Elastic constant C13 and Young's modulus of crystals of space group P3m1

For 7 crystals of space group P3m1, the elastic constant C13 and Young's modulus were calculated with PET-OMat-S using UPET and are given below. No calculation is involved in the mean atomic mass, which is given by the formula of each crystal.

```
crystal,mean atomic mass (u),C13 (GPa),Young's modulus (GPa)
Al5Ga5C6N2,32,62.3,238.92
YAl2GaN4,34,101.6,100.57
Mg3Zn3SeS5,42,36.2,62.22
VMnSbAs,76,74.2,94.79
Mn2TeSe,79,26.3,31.17
InBSbAs,81,32.3,81.80
Co2NiPt,93,122.0,238.19
```

As a rule, crystals whose elastic constant C13 is higher also have a higher Young's modulus. One departure is seen for YAl2GaN4, whose elastic constant C13 of 101.6 GPa is higher than the 62.3 GPa of Al5Ga5C6N2, while its Young's modulus of 100.57 GPa is lower than the 238.92 GPa of Al5Ga5C6N2. With 122.0 GPa, the elastic constant C13 of Co2NiPt is the highest in the table. That of Mn2TeSe, 26.3 GPa, is the lowest.